We calculated the minimum direct gaps of 15 crystals that contain hydrogen with PBE, using Elk 10.4.9, and collect the results here. All calculations start from structures relaxed with PBEsol. Note that the mean atomic mass comes from the formula alone, not from the calculations.

| crystal | structure | minimum direct gap (eV) | mean atomic mass (u) |
|---|---|---|---|
| Ba2HN | R-3m | 1.3 | 72.42 |
| CsH | rock salt | 2.3 | 66.96 |
| CsRbH2 | R-3m | 2.5 | 55.10 |
| Cs2PtH6 | Fm-3m | 3.9 | 51.88 |
| Sr2HN | R-3m | 1.8 | 47.56 |
| NaMgHBr2 | Pmmm | 4.0 | 41.62 |
| Rb2PtH6 | Fm-3m | 4.1 | 41.34 |
| BaSrLi2H6 | P4/mmm | 2.1 | 24.49 |
| Ca2HN | P-3m1 | 1.9 | 23.79 |
| Ca3PH3 | Pm-3m | 2.8 | 22.03 |
| KH | rock salt | 3.4 | 20.05 |
| NaHF2 | R-3m | 7.1 | 15.50 |
| KMgH3 | cubic perovskite | 4.7 | 13.29 |
| Li2HCl | R-3m | 4.1 | 12.58 |
| NaH | rock salt | 4.7 | 12.00 |

In general, crystals with a higher mean atomic mass have a smaller minimum direct gap, although the relation is only approximate. The trend does not hold for Cs2PtH6 and Ca2HN. With 51.88 u against 23.79 u, Cs2PtH6 has the higher mean atomic mass, and still its minimum direct gap, at 3.9 eV, is larger than that of Ca2HN, at 1.9 eV. Rb2PtH6 and KH also go against the tendency. The mean atomic mass of Rb2PtH6 is higher (41.34 u against 20.05 u), but its minimum direct gap (4.1 eV) is larger than that of KH (3.4 eV). Taking only the 3 crystals that contain sodium, the mean minimum direct gap is 5.3 eV. The remaining crystals average 2.9 eV.